### Films with (100) faces: surface energy and mean nearest-neighbour distance

Below are 9 films with (100) faces, each with its surface energy and mean nearest-neighbour distance as calculated with PET-OMat-S in UPET.

| crystal | crystal structure | film | surface energy (J/m²) | mean nearest-neighbour distance (Å) |
|---|---|---|---|---|
| MgZnO2(100) | Cmmm | 15.7 Å | 2.549 | 1.9533 |
| TiFeB2(100) | Pmn2_1 | 7.5 Å | 2.994 | 1.9862 |
| FeNi(100) | Pmmn | 7.5 Å | 2.387 | 2.4144 |
| NbW(100) | Cmmm | 9.6 Å | 3.065 | 2.7156 |
| Co2Si(100) | Pnma | 4.9 Å | 2.149 | 2.2831 |
| SrBrF(100) | P4/nmm | 6.3 Å | 0.452 | 2.6851 |
| Al2Ga2P3Cl3(100) | C2 | 20.5 Å | 0.390 | 2.3670 |
| GaIn5Pt3(100) | I-4m2 | 4.5 Å | 0.703 | 2.6803 |
| ScTaRu2Si2(100) | Pmn2_1 | 6.0 Å | 2.311 | 2.4804 |

The mean nearest-neighbour distance and the surface energy vary here without any clear connection. The mean nearest-neighbour distance ranges from 1.9533 Å for MgZnO2(100) up to 2.7156 Å for NbW(100).